Here we look at 14 crystals that contain magnesium. For each one, PBEsol calculations in VASP gave the volume per atom, shear modulus and formation energy shown in the table.

| crystal | structure | volume per atom (Å³) | shear modulus (GPa) | formation energy (eV/atom) |
|---|---|---|---|---|
| Mg3BiSb | C2/m | 26.66 | 17.60 | −0.303 |
| MgPb2Se3 | P-3m1 | 25.72 | 28.75 | −0.745 |
| Mg2PCl | R3m | 24.80 | 11.23 | −0.828 |
| Mg6TeSeS4 | P3 | 24.64 | 15.75 | −1.269 |
| Mg2SiGeAs4 | I-4 | 24.01 | 25.94 | −0.259 |
| Mg6P3Br2Cl | R32 | 23.61 | 15.11 | −0.826 |
| MgZn3CdS5 | R3m | 20.94 | 25.25 | −0.871 |
| MgCuSn | half-Heusler | 19.44 | 38.87 | −0.204 |
| Mg3Be | P6_3/mmc | 18.29 | 25.54 | 0.245 |
| Mg3Pd | Cu3Au type | 17.97 | 31.34 | −0.339 |
| MgS | rock salt | 17.35 | 55.17 | −1.492 |
| Mg3GaN | Pm-3m | 15.44 | 55.12 | −0.436 |
| Mg3Zn2CdO6 | P31m | 12.52 | 37.27 | −2.020 |
| Mg2HfTiO6 | R3 | 10.76 | 82.75 | −3.179 |

As a rule, the higher the shear modulus, the smaller the volume per atom, though not without exceptions. An exception is MgPb2Se3: its shear modulus is higher than that of Mg6P3Br2Cl (28.75 GPa against 15.11 GPa), yet its volume per atom is larger (25.72 Å³ against 23.61 Å³).